The table below lists the longitudinal speed of sound and shear modulus of 17 crystals of space group P4mm, calculated with PET-OMat-S in UPET 0.3.1. The calculations did not establish that every crystal here can be made. Several are so far only on paper.

| crystal | longitudinal speed of sound (km/s) | shear modulus (GPa) |
|---|---|---|
| VCr2WN2 | 7.13 | 155 |
| TiAlIrRu | 5.77 | 108 |
| Ru4GeP | 5.88 | 86 |
| AlNiCuW | 5.26 | 83 |
| TaCuRhRu | 5.00 | 79 |
| AlCuIrRu | 5.04 | 79 |
| TiVMnCo | 6.40 | 78 |
| MnFe4Co2Ni3 | 5.37 | 76 |
| MnNi3Pt4 | 4.24 | 76 |
| MnCoPt6 | 4.11 | 75 |
| Fe2Pd3Pt3 | 4.35 | 74 |
| Ti2CuRh | 5.46 | 57 |
| Ti2AlCu | 6.12 | 55 |
| Fe2Co3Ag3 | 4.42 | 43 |
| ZrInFeAu | 3.72 | 33 |
| BaHfAl4Au4 | 3.34 | 21 |
| CsRbICl | 2.11 | 4 |

There was a general trend in the table for the shear modulus to be higher when the longitudinal speed of sound was higher. The trend did not hold for Ti2AlCu and TaCuRhRu: Ti2AlCu had the higher longitudinal speed of sound (6.12 km/s, against 5.00 km/s for TaCuRhRu), but its shear modulus, 55 GPa, was lower than that of TaCuRhRu, 79 GPa. The 4 crystals that contain titanium had a mean longitudinal speed of sound of 5.94 km/s, the others one of 4.61 km/s.